The table lists the change in volume per atom and distance to the site's neighbours of 16 tellurium-doped crystals that contain sulfur, calculated with r2SCAN+D3(BJ) in VASP 6.6.1.

```
crystal      crystal structure                      defect  change in volume (%)  mean distance to neighbours (Å)
GeS2                  P4_2/nmc  Te-doped, cell of 24 atoms                   3.6                            2.543
HfS2                 CdI2 type  Te-doped, cell of 27 atoms                   3.3                            2.853
ZrHfSeS3                  P3m1  Te-doped, cell of 24 atoms                   3.3                            2.874
HgS                     P3_221  Te-doped, cell of 24 atoms                   3.2                            2.642
VS2                  CdI2 type  Te-doped, cell of 27 atoms                   3.0                            2.697
ZrS2                 CdI2 type  Te-doped, cell of 27 atoms                   3.0                            2.886
TaS2                       R3m  Te-doped, cell of 24 atoms                   2.6                            2.780
Sn2SeS3                   P3m1  Te-doped, cell of 36 atoms                   2.1                            2.866
Hf2Sn2Se5S3                 Pm  Te-doped, cell of 24 atoms                   2.0                            2.885
WSeS                      C2/m  Te-doped, cell of 24 atoms                   1.8                            2.707
Ga3Se2S                   P3m1  Te-doped, cell of 36 atoms                   1.5                            2.607
W2Se3S                   P-6m2  Te-doped, cell of 36 atoms                   1.2                            2.698
MoSeS                    P-3m1  Te-doped, cell of 36 atoms                   1.1                            2.687
TaWSeS3                   P3m1  Te-doped, cell of 36 atoms                   0.9                            2.712
BiS2                      C2/m  Te-doped, cell of 36 atoms                  -0.4                            2.711
SbSI                      Pnma  Te-doped, cell of 24 atoms                  -0.6                            2.996
```

Of the crystals listed, Te-doped SbSI has the largest distance to the site's neighbours (2.996 Å) and Te-doped GeS2 the smallest distance to the site's neighbours (2.543 Å). Within this set, the distance to the site's neighbours does not follow the change in volume per atom in any clear way.